Formation energy, bulk modulus and isotopically pure lattice thermal conductivity at 300 K of crystals of space group P3m1

We ran r2SCAN calculations in VASP 6.6.1 for 10 crystals of space group P3m1. The table shows the resulting formation energy, bulk modulus and isotopically pure lattice thermal conductivity at 300 K.

| crystal | formation energy (eV/atom) | bulk modulus (GPa) | lattice thermal conductivity at 300 K, single isotopes (W/(m K)) |
|---|---|---|---|
| Si5Sn | 0.113 | 83.0 | 54.8 |
| GaB2SbAs2 | 0.055 | 97.2 | 52.6 |
| Si5Ge | 0.007 | 93.8 | 83.7 |
| AlIn2Sb3 | -0.233 | 47.9 | 13.8 |
| HgCdTe2 | -0.371 | 40.0 | 1.4 |
| In2AsP | -0.371 | 62.4 | 39.5 |
| Al2GaSbAs2 | -0.407 | 65.0 | 29.9 |
| AlIn2As3 | -0.449 | 63.1 | 19.5 |
| GaAlN2 | -1.177 | 204.3 | 201.1 |
| Mg2SeS | -1.555 | 55.0 | 21.1 |

Where the bulk modulus is higher, the isotopically pure lattice thermal conductivity at 300 K is usually higher too. GaB2SbAs2 is an exception. Its bulk modulus is higher than that of Si5Sn (97.2 GPa against 83.0 GPa), but its isotopically pure lattice thermal conductivity at 300 K is lower (52.6 W/(m K) against 54.8 W/(m K)). The highest isotopically pure lattice thermal conductivity at 300 K is found for GaAlN2 (201.1 W/(m K)), the lowest isotopically pure lattice thermal conductivity at 300 K for HgCdTe2 (1.4 W/(m K)).